The table lists 13 phosphorus-doped crystals. For each crystal it gives the distance to the site's neighbours and change in volume per atom. All values were calculated with PET-OMat-S in UPET.

```
crystal    crystal structure                                                              defect  mean distance to neighbours (Å)  change in volume (%)
CsY2AsC                 P4mm                                           P-doped, cell of 30 atoms                             2.78                   3.8
InSb             zinc blende                                           P-doped, cell of 32 atoms                             2.64                  -1.8
Ge3Sn                 P6_3mc                                           P-doped, cell of 32 atoms                             2.57                  -0.2
Si5Ge5Sn2                 Pm                                           P-doped, cell of 24 atoms                             2.54                  -0.1
RuSi               CsCl type                                           P-doped, cell of 32 atoms                             2.54                   0.1
Li2S                    Immm  P-doped, +3.6% biaxial strain in the (110) plane, cell of 24 atoms                             2.53                  -0.3
Ge                   diamond                                           P-doped, cell of 32 atoms                             2.46                  -0.4
ZnCr2S4               spinel                                           P-doped, cell of 28 atoms                             2.36                  -0.1
MgZnO2                  P3m1                                           P-doped, cell of 36 atoms                             2.35                   4.0
TaSiC2                P6_3mc                                           P-doped, cell of 32 atoms                             2.27                   2.9
ZnO                 P4_2/mnm    P-doped, +3% biaxial strain in the (001) plane, cell of 32 atoms                             2.26                   2.5
Si6GeC5                 P31m                                           P-doped, cell of 36 atoms                             1.95                  -0.2
GeN2                    Pa-3                                           P-doped, cell of 24 atoms                             1.94                  -1.8
```

Knowing the distance to the site's neighbours does not help to predict the change in volume per atom for these crystals.